### Computed volume per atom and density of selected crystals that contain gallium

Calculations with r2SCAN in VASP 6.6.1 provide the volume per atom and density of the 9 crystals that contain gallium compiled below.

\begin{tabular}{lrrr}
\hline
crystal & structure & volume per atom (Å³) & density (g/cm³) \\
\hline
Ga3SbAsP & P3m1 & 23.85 & 5.07 \\
AlGaIn3Sb5 & Pm & 32.71 & 5.33 \\
GaIn2As3 & I-4m2 & 26.51 & 5.47 \\
Ga6Sb5P & Cm & 27.32 & 5.36 \\
Ga2SeS & Pmn2\_1 & 24.42 & 4.26 \\
Ga4In2AsP5 & Cm & 22.38 & 4.57 \\
Cs3RbGa4S8 & C2 & 30.88 & 3.43 \\
AlGaIn2Sb4 & Pm & 32.14 & 5.25 \\
Ga4SbAs3 & Pm & 24.22 & 5.36 \\
\hline
\end{tabular}

The lowest density in the table is that of Cs3RbGa4S8 (3.43 g/cm³), and the highest density is that of GaIn2As3 (5.47 g/cm³). Within the present data, the volume per atom gives no clear indication of the density. Density is obtained as the ratio of mean atomic mass to volume per atom. Expressing the mass in u and the volume in Å³, a factor of 1.6605 yields g/cm³. With almost equal volume per atom, 24.42 Å³ for Ga2SeS and 24.22 Å³ for Ga4SbAs3, the two crystals still differ markedly in density, at 4.26 g/cm³ and 5.36 g/cm³.